Net spin moments per atom across a set of crystals of space group Cmcm

Using HSE06 calculations run in the unnamed plane-wave code, the net spin moments per atom were determined for 8 crystals of space group Cmcm. The results are shown below. Before these calculations, the structures were relaxed with a different method, PBEsol. The column for the mean atomic mass requires no calculation, as its values are determined by the chemical formula alone.

```
crystal   mean atomic mass (u)  net moment per atom (μB)
Fe4O3F5                  30.53                      1.43
Fe4S3F5                  34.55                      1.25
Fe4Se3F5                 46.27                      1.25
LaGdCuO4                 60.53                      1.00
Ti3O5                    27.95                      0.25
SrCoTeO                  72.54                      0.18
VTe                      89.27                      0.00
VSe                      64.96                      0.00
```

In these crystals, a larger net spin moment per atom generally goes along with a lower mean atomic mass. A counterexample is provided by Fe4Se3F5, whose net spin moment per atom of 1.25 μB is larger than the 0.25 μB of Ti3O5, while its mean atomic mass of 46.27 u is higher than that of Ti3O5, which is 27.95 u. The 3 crystals that contain fluorine have a mean net spin moment per atom of 1.31 μB, while the mean for the remaining crystals is 0.29 μB.